Results for crystals that contain gold: formation energy and volume per atom

Calculated formation energy and volume per atom for 10 crystals that contain gold are given in the table. The calculations used r2SCAN as implemented in VASP.

| crystal | formation energy (eV/atom) | volume per atom (Å³) |
|---|---|---|
| Cs2AgAuBr5Cl (Fmm2) | -1.22 | 33.6 |
| KAuCl4 (P2_1/c) | -1.11 | 28.3 |
| Ti3Au (Pm-3n) | -0.40 | 16.5 |
| Al5Ga3Au4 (P-43m) | -0.39 | 18.2 |
| InAuTe2 (R3m) | -0.28 | 34.0 |
| InAu2Sn (P-6m2) | -0.22 | 22.5 |
| CuAuSn (I4/mmm) | -0.07 | 18.1 |
| AgAu2Pt3 (C2) | 0.02 | 16.3 |
| GaAuNCl (R3m) | 0.02 | 15.5 |
| AuPt2 (C2/c) | 0.07 | 16.0 |

The largest volume per atom in the table belongs to InAuTe2 (34.0 Å³), and the smallest to GaAuNCl (15.5 Å³). The formation energy and the volume per atom broadly move in opposite directions. Crystals with a higher formation energy mostly have a smaller volume per atom. Compare InAu2Sn with Ti3Au. The formation energy is -0.22 eV/atom for InAu2Sn and -0.40 eV/atom for Ti3Au, so it is higher for InAu2Sn, yet the volume per atom of InAu2Sn, 22.5 Å³, is larger than the 16.5 Å³ of Ti3Au.